### Crystals that contain strontium: effective hole mass, band gap, effective electron mass and formation energy

Calculations with PBEsol in the unnamed plane-wave code gave the effective hole mass, band gap, effective electron mass and formation energy of the 7 crystals that contain strontium in this table.

```
crystal            hole mass (mₑ)  band gap (eV)  electron mass (mₑ)  formation energy (eV/atom)
SrCaZr2O6 (I-42m)           0.955          3.782               0.908                      -3.342
Ba3SrO8 (Immm)              2.685          2.234               0.595                      -1.972
Sr2MgB2Se6 (C2/m)           0.501          0.977               0.584                      -0.932
SrCa2F6 (P-3m1)             2.254          6.999               0.535                      -3.945
Sr3CaO4 (Pm-3m)             0.852          3.211               0.521                      -2.835
Sr3PbO4 (Pm-3m)             0.159          1.472               0.311                      -2.381
BaSrCd4P4 (C2/m)            0.162          0.762               0.093                      -0.618
```

As a tendency, the formation energy is lower where the band gap is larger. Ba3SrO8 breaks this tendency: its band gap is larger than that of Sr3PbO4 (2.234 eV against 1.472 eV), yet its formation energy is higher (-1.972 eV/atom against -2.381 eV/atom).

These results say nothing about whether each crystal can be made. Some exist only on paper.